## Table of formation energy, mean nearest-neighbour distance and density for crystals of space group Immm

We computed the formation energy, mean nearest-neighbour distance and density of 11 crystals of space group Immm with r2SCAN in VASP 6.6.1. The values are listed below. The mean atomic mass in the table is not a result of the calculations. It follows directly from the chemical formula.

\begin{tabular}{lrrrr}
\hline
crystal & formation energy (eV/atom) & mean nearest-neighbour distance (Å) & density (g/cm³) & mean atomic mass (u) \\
\hline
Ta2Nb3C5 & -0.716 & 2.2317 & 10.382 & 70.07 \\
Ni2Mo & -0.044 & 2.5262 & 9.799 & 71.11 \\
WB4 & -0.117 & 1.8718 & 8.821 & 45.42 \\
AlCu2Ag2 & 0.038 & 2.6480 & 8.487 & 73.96 \\
Ga8Pb3 & 0.061 & 2.7197 & 7.933 & 107.22 \\
NbMo3SiC3 & 0.287 & 2.2034 & 7.728 & 55.61 \\
GaIn2Te2Se & -0.374 & 2.9232 & 6.473 & 105.59 \\
GaIn2Se3 & -0.492 & 2.8391 & 6.187 & 89.38 \\
Sn3TeSe2 & -0.344 & 3.0238 & 6.142 & 106.95 \\
LaMg2 & -0.084 & 3.2275 & 3.731 & 62.51 \\
MgScB4 & -0.541 & 2.0168 & 3.161 & 18.75 \\
\hline
\end{tabular}

At the two ends of the range in formation energy are NbMo3SiC3, with 0.287 eV/atom, and Ta2Nb3C5, with -0.716 eV/atom. We find no clear connection between the density and the formation energy for these crystals.